We calculated the band gaps of 13 crystals that contain magnesium with PBE0 in VASP 6.6.1. The table collects the results. Prior to these calculations, the structures were relaxed with PBEsol. The mean atomic mass follows from the formula and is not a calculated result.

```
crystal               mean atomic mass (u)  band gap (eV)
Mg2Si (antifluorite)                    26            1.2
Mg3Cd3P4 (P-42m)                        53            1.9
Mg4GeBr4 (P-43m)                        54            2.1
Mg2AsI (P3m1)                           63            2.2
CaMgAsI (Pmm2)                          67            2.5
MgZnCd2O4 (Pm)                          47            2.7
MgCdTe2 (I-42d)                         98            3.0
Mg3ZnSi4P8 (P1)                         31            3.1
MgTi2GeO6 (R3)                          29            3.3
MgTe (P6_3mc)                           76            3.9
MgTe (wurtzite)                         76            4.0
MgTiO3 (R-3)                            24            6.1
CsMg2TlCl6 (P-6m2)                      60            6.6
```

The band gap ranges from 1.2 eV for Mg2Si to 6.6 eV for CsMg2TlCl6. In this set, the band gap does not follow the mean atomic mass in any clear way. The calculations leave open whether all of these crystals can be made, and some of them exist only on paper.